# Volume per atom, maximum zone-centre phonon frequency without LO shift, density and formation energy of crystals that contain tungsten

Below are calculated volume per atom, maximum zone-centre phonon frequency without LO shift, density and formation energy for 14 crystals that contain tungsten. Method: rev-vdW-DF2, program: VASP.

```
crystal   structure  volume per atom (Å³)  max. phonon at Γ, no LO shift (cm⁻¹)  density (g/cm³)  formation energy (eV/atom)
WMo       CsCl type                  15.8                                 183.1           14.736                     -0.0129
WTe2       P6_3/mmc                  25.5                                 239.3            9.541                     -0.0523
WTeSe         P-3m1                  23.0                                 275.1            9.409                     -0.2713
WMoTe4         Pmma                  25.4                                 276.5            8.604                     -0.1558
WTeSe         P-6m2                  22.9                                 286.9            9.430                     -0.2714
TiWTe3Se       P3m1                  25.1                                 298.8            7.660                     -0.4402
WSe2       P6_3/mmc                  20.6                                 300.1            9.177                     -0.5509
WMoTe3Se       P3m1                  24.1                                 308.1            8.515                     -0.2424
W2Te2SeS       P3m1                  22.1                                 381.8            9.210                     -0.3502
CrWSe4        P-6m2                  19.7                                 386.4            7.738                     -0.5122
NbWSe2S2       P3m1                  20.0                                 391.1            6.915                     -0.8848
WSnS4         P-6m2                  20.1                                 397.0            5.944                     -0.4884
WGeO4        P4/mmm                   9.8                                 620.1            9.016                     -1.6331
WMo3O12          Cm                  12.7                                1008.0            5.406                     -2.1150
```

Crystals with a higher formation energy mostly have a lower maximum zone-centre phonon frequency without LO shift, though not in every case. This does not hold for WMoTe3Se and WTeSe (P-6m2), though: the formation energy of WMoTe3Se is higher (-0.2424 eV/atom compared with -0.2714 eV/atom), yet its maximum zone-centre phonon frequency without LO shift is higher than that of WTeSe (P-6m2) (308.1 cm⁻¹ compared with 286.9 cm⁻¹). WMo3O12 has the highest maximum zone-centre phonon frequency without LO shift in the table at 1008.0 cm⁻¹, and WMo the lowest at 183.1 cm⁻¹.